For 13 crystals of two elements, the Fermi velocity and volume per atom given here were computed at the LDA level using SIESTA 5.4.2.

```
crystal	structure	mean Fermi velocity (×10⁵ m/s)	volume per atom (Å³)
SnPb	R-3m	13.7	28.04
GaSe	NiAs type	8.5	20.43
PdSb	NiAs type	8.3	20.03
Ga2Pt	P4/mmm	7.2	17.38
InP	NiAs type	7.1	20.55
Ru2N	R-3m	4.7	10.66
InS	wurtzite	4.2	26.57
HfF2	I4/mmm	3.9	11.62
TiB	Cmcm	3.8	10.19
CrN	WC type	3.6	7.69
MoAs	I4_1md	3.4	15.85
TiH2	I4/mmm	2.4	6.81
Mn3Pd	Pmm2	2.3	11.12
```

- The volumes per atom and Fermi velocities broadly follow each other: where the volume per atom is larger, the Fermi velocity is mostly higher too.
- The trend does not hold for InS and PdSb. Although the volume per atom of InS is larger (26.57 Å³ compared with 20.03 Å³), its Fermi velocity of 4.2 ×10⁵ m/s is lower than the 8.3 ×10⁵ m/s of PdSb.
- The largest volume per atom in the table belongs to SnPb (28.04 Å³), and the smallest to TiH2 (6.81 Å³).